# Values of gap between filled and empty levels and maximum atomic spin moment for point defects in crystals that contain iodine

We calculated gap between filled and empty levels and maximum atomic spin moment for 8 point defects in crystals that contain iodine. The method was PBE and the program was VASP. The results are collected in the table below. These results rest on structures relaxed with PBEsol, which is another method than the one used here.

| crystal | crystal structure | defect | gap between filled and empty levels (eV) | max. spin moment of an atom (μB) |
|---|---|---|---|---|
| Rb2ICl | P4/mmm | Te-doped, cell of 32 atoms | 0.686 | 0.4 |
| Li4PbSe2I2 | P4/mmm | Pb-on-Se antisite, cell of 36 atoms | 0.477 | 0.9 |
| Ca2IN | R-3m | I vacancy, cell of 27 atoms | 0.439 | 0.0 |
| LiI | wurtzite | Se-doped, cell of 36 atoms | 0.430 | 0.4 |
| Cs3RbI2Br2 | R-3m | Br vacancy, cell of 31 atoms | 0.029 | 0.0 |
| BaNa4S2I2 | P4/mmm | 12.5% Te | 0.000 | 0.2 |
| Na6ICl5 | Cmmm | Na vacancy (site 1 of 4), cell of 23 atoms | 0.000 | 0.2 |
| Rb2IBr | P4/mmm | S-doped, cell of 32 atoms | 0.000 | 0.5 |

We find no clear trend connecting maximum atomic spin moment and gap between filled and empty levels for these crystals.